### Calculated mean nearest-neighbour distance, bulk modulus and Young's modulus, crystals that contain nickel

Here we collect mean nearest-neighbour distance, bulk modulus and Young's modulus of 17 crystals that contain nickel, each value calculated with SevenNet-l3i5 using SevenNet 0.13.0.

| crystal | mean nearest-neighbour distance (Å) | bulk modulus (GPa) | Young's modulus (GPa) |
|---|---|---|---|
| Al5Ni2Cu2Pt (P3m1) | 2.4323 | 135 | 101.5 |
| CoNiCuPd (Pmm2) | 2.4867 | 181 | 161.3 |
| NiAg (R-3m) | 2.7382 | 133 | 118.3 |
| NiPd2Si6 (Immm) | 2.3781 | 140 | 36.7 |
| Co3Ni5 (P2/m) | 2.4617 | 215 | 266.8 |
| Cd2NiAuPb2 (F222) | 2.8897 | 57 | 31.5 |
| NiPdPt2Ge4 (Pm) | 2.4671 | 130 | 79.1 |
| LaDyNi2C4 (Amm2) | 1.8522 | 146 | 155.7 |
| YNiRh4 (Cmmm) | 2.6271 | 181 | 167.3 |
| NiPtSn2 (Pnnm) | 2.6558 | 118 | 79.5 |
| Ni6IrRuSi6Ge2 (R3) | 2.3489 | 154 | 92.2 |
| SrCoNiAs2 (I-4m2) | 2.5394 | 55 | 57.7 |
| Mn2Ni4AuSi (R-3m) | 2.4110 | 149 | 67.6 |
| Nb4Ni3P8 (P-4m2) | 2.3518 | 225 | 145.6 |
| Al4CoNi2Pt (P4mm) | 2.5015 | 172 | 118.5 |
| Ti2NiPt3Si2 (Pm) | 2.4327 | 143 | 90.7 |
| NiMo (P2/m) | 2.6209 | 238 | 127.8 |

The table shows the bulk modulus mostly following the Young's modulus: higher Young's modulus, higher bulk modulus. Not every pair follows the pattern. For NiAg and Mn2Ni4AuSi, the Young's moduli are 118.3 GPa and 67.6 GPa, so NiAg has the higher Young's modulus, yet the bulk moduli are 133 GPa and 149 GPa, and the bulk modulus of NiAg is the lower one.

One more counterexample comes from NiPtSn2 and NiPd2Si6. For Young's modulus, we get 79.5 GPa for NiPtSn2 and 36.7 GPa for NiPd2Si6. For bulk modulus, we get 118 GPa for NiPtSn2 and 140 GPa for NiPd2Si6. So NiPtSn2 has the higher Young's modulus but the lower bulk modulus. The bulk modulus is highest for NiMo (238 GPa) and lowest for SrCoNiAs2 (55 GPa).